**Calculated band gap, ionisation energy, electron affinity and surface energy of films with (100) faces that contain selenium**

Below are 11 films with (100) faces that contain selenium with their band gap, ionisation energy, electron affinity and surface energy. Every value comes from a PBEsol calculation in GPAW.

| crystal | crystal structure | film | band gap (eV) | ionisation energy (eV) | electron affinity (eV) | surface energy (J/m²) |
|---|---|---|---|---|---|---|
| SnPb2Se3(100) | I4/mmm | 8.6 Å | 0.648 | 4.5 | 3.90 | 0.3 |
| BaSeS3(100) | P2_1/m | 21.7 Å | 0.983 | 4.8 | 3.77 | 0.3 |
| Cu2GeSe2S(100) | Cmc2_1 | 11.5 Å | 0.467 | 4.8 | 4.30 | 0.2 |
| LiAgSe(100) | P2_1 | 8.2 Å | 1.620 | 5.1 | 3.45 | 0.4 |
| Pb4TeSe3(100) | C2/m | 21.4 Å | 0.448 | 5.1 | 4.65 | 0.5 |
| MgScSe2I(100) | I-4m2 | 8.5 Å | 0.794 | 5.1 | 4.35 | 0.3 |
| Cd3Te2Se(100) | I-4m2 | 6.8 Å | 1.337 | 5.3 | 3.95 | 0.3 |
| Ag2Se(100) | P2_12_12_1 | 4.5 Å | 1.227 | 5.5 | 4.24 | 0.3 |
| Cd5TeSe2S2(100) | Imm2 | 6.4 Å | 1.580 | 5.7 | 4.07 | 0.4 |
| GaInSeS(100) | Pmn2_1 | 7.7 Å | 1.142 | 5.7 | 4.60 | 0.4 |
| TeSe5(100) | C2 | 5.3 Å | 0.440 | 5.8 | 5.37 | 0.3 |

Of all entries, LiAgSe(100) shows the largest band gap and TeSe5(100) the smallest band gap. In general, the electron affinity is smaller where the band gap is larger, though not in every case.

Ag2Se(100) and SnPb2Se3(100) go against the tendency. With 1.227 eV against 0.648 eV, the band gap of Ag2Se(100) is larger, while its electron affinity, 4.24 eV, is larger than that of SnPb2Se3(100), 3.90 eV. The trend also fails for Cd5TeSe2S2(100) relative to BaSeS3(100). Although its band gap is larger (1.580 eV versus 0.983 eV), Cd5TeSe2S2(100) has an electron affinity of 4.07 eV, which is larger than the 3.77 eV of BaSeS3(100).